# Table of formation energy and net spin moment per atom for crystals of four elements

For 12 crystals of four elements I calculated the formation energy and net spin moment per atom with PBEsol, using GPAW. The results are in the table below. The mean atomic mass needs no calculation and follows directly from each formula.

```
crystal       structure  formation energy (eV/atom)  net moment per atom (μB)  mean atomic mass (u)
LaFeBi2O6            R3                       -1.70                      0.50                  70.9
Al2CuPtRu2        P-4m2                        0.29                      0.20                  85.8
MnInNiCu         P4/mmm                        0.01                      0.98                  73.0
NbMnNiIr           Pmm2                       -0.21                      0.00                  99.7
Na2Mn2CS           P4mm                       -0.19                      0.32                  33.3
CaMn2AlBi4         P4mm                        0.03                      0.00                 126.6
CaCoSi2O6          C2/c                       -2.45                      0.30                  25.1
CoNi2Ir3Si3       I-4m2                       -0.01                      0.15                  93.0
V3Mn3SnPb         P-6m2                        0.12                      0.32                  80.4
NbMnB2O6            R-3                       -2.21                      0.40                  26.5
MnCoBi2O6          P4mm                       -1.23                      0.41                  62.8
Ni3Cu3Ag2Pd4       P3m1                        0.07                      0.21                  84.0
```

Crystals with a larger net spin moment per atom mostly have a lower mean atomic mass, though not in every case. One case against the trend: for MnInNiCu the net spin moment per atom is 0.98 μB and the mean atomic mass is 73.0 u, for CaCoSi2O6 the net spin moment per atom is 0.30 μB and the mean atomic mass is 25.1 u. The larger net spin moment per atom here comes with the higher mean atomic mass.